# Crystals that contain bismuth, computed Debye temperature, Poisson's ratio, formation energy and density

This entry records calculated Debye temperature, Poisson's ratio, formation energy and density for 9 crystals that contain bismuth. All values were obtained with SevenNet-l3i5 as implemented in SevenNet. It should be recorded that these results do not show which of the crystals can actually be prepared. Some are known only from calculation.

\begin{tabular}{lrrrr}
\hline
crystal & elastic Debye temperature (K) & Poisson's ratio & formation energy (eV/atom) & density (g/cm³) \\
\hline
LuScAlBiO6 (R3) & 426.3 & 0.303 & -2.75 & 7.39 \\
SrBiSbO6 (P312) & 327.3 & 0.296 & -1.64 & 5.95 \\
Mg2BiSb3O12 (Cmm2) & 511.1 & 0.270 & -1.62 & 6.23 \\
NbBiO5 (Cc) & 368.1 & 0.268 & -1.59 & 6.69 \\
KSn2BiO6 (Amm2) & 427.8 & 0.255 & -1.51 & 6.83 \\
MgBiSbO6 (P4\_2nm) & 453.6 & 0.284 & -1.49 & 6.64 \\
Ba6GaBiO2 (P4/mmm) & 154.7 & 0.313 & -1.38 & 5.54 \\
Na2Pb6BiSbO12 (R-3) & 211.7 & 0.354 & -1.19 & 8.42 \\
Ba2PbBiS6 (C2/m) & 139.7 & 0.418 & -0.88 & 5.24 \\
\hline
\end{tabular}

The Debye temperature and the Poisson's ratio tend to move in opposite directions: where the Debye temperature is higher, the Poisson's ratio is mostly lower. The tendency does not hold for Mg2BiSb3O12 and KSn2BiO6. Although the Debye temperature of Mg2BiSb3O12 is higher (511.1 K, compared with 427.8 K), its Poisson's ratio of 0.270 is higher than the 0.255 of KSn2BiO6. The Poisson's ratio ranges from 0.255 for KSn2BiO6 to 0.418 for Ba2PbBiS6.